Listed below are 7 tin-doped crystals that contain tellurium together with their substitution energy and distance to the site's neighbours, as calculated with PBE in GPAW 26.7.0.

<table>
<tr><th>crystal</th><th>crystal structure</th><th>defect</th><th>substitution energy (eV)</th><th>mean distance to neighbours (Å)</th></tr>
<tr><td>GaIn2Te3</td><td>P-3m1</td><td>Sn-doped, cell of 24 atoms</td><td>0.02</td><td>3.12</td></tr>
<tr><td>GaInTe2</td><td>R-3m</td><td>Sn-doped, cell of 28 atoms</td><td>0.06</td><td>3.11</td></tr>
<tr><td>Ga3Te4</td><td>Fd-3m</td><td>Sn-doped, cell of 28 atoms</td><td>0.14</td><td>3.06</td></tr>
<tr><td>Ga7Te10</td><td>R32</td><td>Sn-doped, cell of 34 atoms</td><td>1.03</td><td>2.89</td></tr>
<tr><td>Al2CdTe4</td><td>I-4</td><td>Sn-doped, cell of 35 atoms</td><td>1.26</td><td>2.94</td></tr>
<tr><td>B2TeS2</td><td>I4_1md</td><td>Sn-doped, cell of 30 atoms</td><td>1.33</td><td>2.63</td></tr>
<tr><td>Al2TeSe</td><td>–</td><td>Sn-doped, sheet, cell of 36 atoms</td><td>1.44</td><td>2.79</td></tr>
</table>

Of the crystals in the table, Sn-doped Al2TeSe has the highest substitution energy, at 1.44 eV, and Sn-doped GaIn2Te3 the lowest, at 0.02 eV. There is a general tendency for the distance to the site's neighbours to be smaller where the substitution energy is higher.

Compare Sn-doped Al2CdTe4 with Sn-doped Ga7Te10. Although Sn-doped Al2CdTe4 has the higher substitution energy (1.26 eV versus 1.03 eV), its distance to the site's neighbours of 2.94 Å is larger than that of Sn-doped Ga7Te10, which is 2.89 Å. Averaged over the 4 crystals that contain gallium, the substitution energy is 0.31 eV, compared with 1.34 eV for the remaining ones. The defects are neutral, and their energies refer to atoms exchanged with the pure elements.